### A table of density, mean nearest-neighbour distance, minimum optical phonon frequency and elastic constant C11 for crystals of space group Pm-3m that contain nitrogen

For 8 crystals of space group Pm-3m that contain nitrogen, the density, mean nearest-neighbour distance, minimum optical phonon frequency and elastic constant C11 were computed with HSE06. The program used was the unnamed code. The table summarises the results.

```
crystal   density (g/cm³)  mean nearest-neighbour distance (Å)  min. optical phonon at Γ (cm⁻¹)  C11 (GPa)
HfTi3CN3              7.7                                2.162                           206.90        583
HfTa3CN3             14.8                                2.215                           104.02        688
HfNb3CN3              9.7                                2.217                           135.09        627
Zr3HfCN3              8.7                                2.292                           170.49        564
Y3CuN                 5.3                                2.570                            64.11         68
Y3ZnN                 5.3                                2.584                            96.05        174
Y3CdN                 5.8                                2.612                           102.25        169
Y3MgN                 4.4                                2.642                           115.03        121
```

When we compare density and elastic constant C11, we find that the two tend to rise together: a higher density mostly goes with a higher elastic constant C11. The trend does not hold for Zr3HfCN3 and HfTi3CN3. Although the density of Zr3HfCN3 is higher (8.7 g/cm³ compared with 7.7 g/cm³), its elastic constant C11 of 564 GPa is lower than the 583 GPa of HfTi3CN3. Averaged over the 4 crystals that contain carbon, the elastic constant C11 comes to 616 GPa, compared with 133 GPa for the others. Of the crystals in the table, HfTa3CN3 has the highest elastic constant C11, 688 GPa, and Y3CuN has the lowest, 68 GPa.

Whether all of these crystals can be made is a question that calculations of this kind do not answer. Some of them exist only on paper.